# Table of mean nearest-neighbour distance, band gap and effective electron mass for crystals of space group Fm-3m

Listed below are 8 crystals of space group Fm-3m with their mean nearest-neighbour distance, band gap and effective electron mass. All values were calculated with PBEsol in VASP.

| crystal | mean nearest-neighbour distance (Å) | band gap (eV) | electron mass (mₑ) |
|---|---|---|---|
| Sr2TaAlO6 | 2.084 | 3.6 | 0.760 |
| KBa2BrO6 | 2.095 | 1.6 | 0.601 |
| NaScTi2O6 | 2.059 | 1.2 | 0.536 |
| Sr2ZrPbO6 | 2.240 | 2.7 | 0.377 |
| K2TeBr6 | 2.932 | 1.8 | 0.342 |
| Li2NbBiO6 | 2.140 | 1.0 | 0.270 |
| LaNbSn2O6 | 2.214 | 1.2 | 0.257 |
| SnAsO3 | 2.071 | 0.5 | 0.244 |

The largest band gap in the table is found for Sr2TaAlO6 (3.6 eV), and the smallest for SnAsO3 (0.5 eV). A tendency can be seen for the effective electron mass to be larger where the band gap is larger.

An exception is seen with Sr2ZrPbO6 and KBa2BrO6: Sr2ZrPbO6 has the larger band gap (2.7 eV against 1.6 eV), yet its effective electron mass (0.377 mₑ) is smaller than that of KBa2BrO6 (0.601 mₑ). Another case of this kind is given by K2TeBr6 and NaScTi2O6. The band gap of K2TeBr6 is larger, at 1.8 eV against 1.2 eV, but the effective electron mass of K2TeBr6 is smaller, with 0.342 mₑ compared with 0.536 mₑ for NaScTi2O6.